Listed below are outward shift of the neighbours, maximum shift of a host atom and density of states near the Fermi level of 11 point defects in crystals that contain platinum. Every value was calculated with PBEsol using Quantum ESPRESSO.

```
crystal  crystal structure                                                                 defect  mean outward shift of neighbours (Å)  max. shift of a host atom (Å)  DOS within 0.4 eV of the Fermi level (states/eV per atom)
LiAl2Pt            Heusler                                           Al vacancy, cell of 31 atoms                                 -0.24                           0.56                                                      0.280
PdPtSi               I-4m2                                           Pd vacancy, cell of 23 atoms                                 -0.11                           0.11                                                      0.393
LiIn2Pt            Heusler                                           Li vacancy, cell of 31 atoms                                 -0.09                           0.09                                                      0.251
PdPt                P4/mmm  Pd vacancy, −0.5% biaxial strain in the (001) plane, cell of 31 atoms                                 -0.06                           0.08                                                      1.457
PtRu                P4/mmm                                           Pt vacancy, cell of 31 atoms                                 -0.06                           0.08                                                      1.320
PtRhO4                Cmmm                    O vacancy (next to 2 Pt and 1 Rh), cell of 23 atoms                                 -0.05                           0.08                                                      0.634
Nb3Pt                Pm-3n                                           Nb vacancy, cell of 31 atoms                                 -0.03                           0.10                                                      0.987
FePt3           Cu3Au type                                           Fe vacancy, cell of 31 atoms                                 -0.01                           0.01                                                      0.933
AuPt                  R-3m                                    Au-on-Pt antisite, cell of 32 atoms                                  0.02                           0.03                                                      0.595
NiPt                P4/mmm                                    Pt-on-Ni antisite, cell of 32 atoms                                  0.04                           0.05                                                      1.413
In4AuPt               R-3m                                    Au-on-Pt antisite, cell of 24 atoms                                  0.05                           0.05                                                      0.349
```

The outward shift of the neighbours and the maximum shift of a host atom tend to move in opposite directions: a crystal whose outward shift of the neighbours is larger usually has a smaller maximum shift of a host atom. The Nb vacancy in Nb3Pt runs against this: its outward shift of the neighbours is larger than that of the Pd vacancy in PdPt (-0.03 Å against -0.06 Å), yet its maximum shift of a host atom, 0.10 Å, is larger than the 0.08 Å of the Pd vacancy in PdPt. Likewise, the Au-on-Pt antisite in In4AuPt has a larger outward shift of the neighbours than the Fe vacancy in FePt3 (0.05 Å vs. -0.01 Å), and still the maximum shift of a host atom of the Au-on-Pt antisite in In4AuPt, 0.05 Å, is larger than that of the Fe vacancy in FePt3, 0.01 Å. At the top of the range, the Al vacancy in LiAl2Pt reaches a maximum shift of a host atom of 0.56 Å. At the bottom stands the Fe vacancy in FePt3 with 0.01 Å.